The table lists the density of states near the Fermi level and maximum shift of a host atom of 15 palladium vacancies, calculated with PBE in the unnamed plane-wave code.

```
crystal	crystal structure	defect	DOS within 0.4 eV of the Fermi level (states/eV per atom)	max. shift of a host atom (Å)
Pd2Rh	CdI2 type	Pd vacancy, cell of 26 atoms	1.742	0.068
Hf2Pd	antifluorite	Pd vacancy, cell of 23 atoms	1.351	0.105
FePd	R-3m	Pd vacancy, cell of 31 atoms	1.007	0.056
MnFePd6	Fm-3m	Pd vacancy, cell of 31 atoms	0.835	0.063
LaPd2Ge2	I4/mmm	Pd vacancy, cell of 24 atoms	0.608	0.103
BaPd2As2	I4/mmm	Pd vacancy, cell of 24 atoms	0.519	0.100
MnZnPd4	P2_1/m	Pd vacancy (next to 1 Mn, 8 Pd and 4 Zn), cell of 23 atoms	0.431	0.185
Au3Pd	Cu3Au type	Pd vacancy, cell of 31 atoms	0.378	0.032
NiPdSi2	P2_1/m	Pd vacancy, cell of 31 atoms	0.329	0.231
PdPtGe2	Pmn2_1	Pd vacancy, cell of 31 atoms	0.316	0.221
NiPd2PtSi4	Pm	Pd vacancy (next to 2 Pd, 2 Pt and 6 Si), cell of 31 atoms	0.298	0.255
PdPtSiGe	Pmc2_1	Pd vacancy, cell of 31 atoms	0.286	0.283
Pd2Pt2Si3Ge	Pm	Pd vacancy (next to 2 Ge, 4 Pt and 4 Si), cell of 31 atoms	0.283	0.267
Ni3Pd2Pt3Si4	Pm	Pd vacancy (12-fold site), cell of 23 atoms	0.244	0.223
PdPtSi	P-62m	Pd vacancy, cell of 26 atoms	0.217	0.122
```

As a rule, though not without exception, the crystals with a higher density of states near the Fermi level show a smaller maximum shift of a host atom. The Pd vacancy in Hf2Pd and the Pd vacancy in Au3Pd run against this tendency. The density of states near the Fermi level of the Pd vacancy in Hf2Pd is higher (1.351 states/eV per atom against 0.378 states/eV per atom), yet its maximum shift of a host atom is larger (0.105 Å against 0.032 Å). Of the crystals listed, 6 contain silicon. Their mean maximum shift of a host atom is 0.230 Å, while that of the others is 0.104 Å. Of all entries, the maximum shift of a host atom is largest for the Pd vacancy in PdPtSiGe, at 0.283 Å, and smallest for the Pd vacancy in Au3Pd, at 0.032 Å.